**Computed formation energy, elastic constant C33 and volume per atom across crystals of three elements**

This entry collects 12 crystals of three elements. For each one, the formation energy, elastic constant C33 and volume per atom were calculated with LDA, and the runs were done in CP2K.

| crystal | formation energy (eV/atom) | C33 (GPa) | volume per atom (Å³) |
|---|---|---|---|
| ZrMoN2 (P-6m2) | -1.3335 | 488 | 10.53 |
| Al4AsP3 (P3m1) | -0.5924 | 174 | 20.57 |
| Zn2PCl (P-6m2) | -0.3450 | 140 | 19.31 |
| GaInS3 (R3c) | -0.6843 | 130 | 19.49 |
| Zn2PBr (P-6m2) | -0.1862 | 123 | 21.05 |
| ZnPbSe2 (R-3m) | -0.4330 | 110 | 22.20 |
| Pb2SeS (R-3m) | -0.5618 | 90 | 25.76 |
| In3As2P (I-4m2) | -0.2072 | 89 | 26.71 |
| GaNO4 (I-4) | -0.9291 | 74 | 10.58 |
| InTlTe3 (R3m) | -0.1718 | 69 | 29.77 |
| In2TeSe (R3m) | -0.3896 | 33 | 31.08 |
| Sn2Se3S (P3m1) | -0.3564 | 32 | 23.84 |

By and large, the elastic constant C33 and the volume per atom move in opposite directions here: where the elastic constant C33 is higher, the volume per atom is usually smaller. Compare Zn2PBr with GaNO4. The elastic constant C33 is 123 GPa for Zn2PBr and 74 GPa for GaNO4, so Zn2PBr has the higher elastic constant C33. Even so, its volume per atom is larger: 21.05 Å³ against 10.58 Å³. There is also an exception in In3As2P relative to Sn2Se3S. Its elastic constant C33 of 89 GPa is higher than the 32 GPa of Sn2Se3S, but its volume per atom of 26.71 Å³ is larger than Sn2Se3S's 23.84 Å³.